## Table of density and volume per atom for crystals of space group R3

Calculations with r2SCAN in VASP 6.6.1 gave the density and volume per atom of 11 crystals of space group R3, which are collected in this table. Unlike the other columns, the mean atomic mass followed directly from the chemical formula.

| crystal | density (g/cm³) | mean atomic mass (u) | volume per atom (Å³) |
|---|---|---|---|
| GaCuSiSnO6 | 6.15 | 37.6 | 10.2 |
| MgCdGePbO6 | 7.35 | 51.3 | 11.6 |
| TaNb5N6 | 7.70 | 60.8 | 13.1 |
| Ru4SiGe3 | 9.63 | 81.3 | 14.0 |
| Ru4Si3Sn | 8.89 | 75.9 | 14.2 |
| Al3GaPd4 | 8.27 | 72.0 | 14.5 |
| Si5Ge2PbC4 | 5.10 | 45.1 | 14.7 |
| Ru4SiSn3 | 10.06 | 98.6 | 16.3 |
| Ru4SiPb3 | 12.36 | 131.7 | 17.7 |
| AlGa3Se6 | 5.54 | 71.0 | 21.3 |
| Pt4Bi3Sb5 | 11.63 | 168.0 | 24.0 |

The largest volume per atom in the table, 24.0 Å³, was found for Pt4Bi3Sb5. The smallest, 10.2 Å³, was found for GaCuSiSnO6. In most cases, a larger volume per atom went with a higher mean atomic mass. One counterexample was Si5Ge2PbC4, whose volume per atom of 14.7 Å³ was larger than that of Ru4SiGe3, at 14.0 Å³. Its mean atomic mass, 45.1 u, was nevertheless lower than the 81.3 u found for Ru4SiGe3. Another exception concerned AlGa3Se6 and Ru4Si3Sn. Although AlGa3Se6 had the larger volume per atom, at 21.3 Å³ against 14.2 Å³, its mean atomic mass was lower, at 71.0 u against 75.9 u for Ru4Si3Sn. The volume per atom increased at every step down the group in the series Ru4SiGe3 14.0 Å³, Ru4SiSn3 16.3 Å³, Ru4SiPb3 17.7 Å³.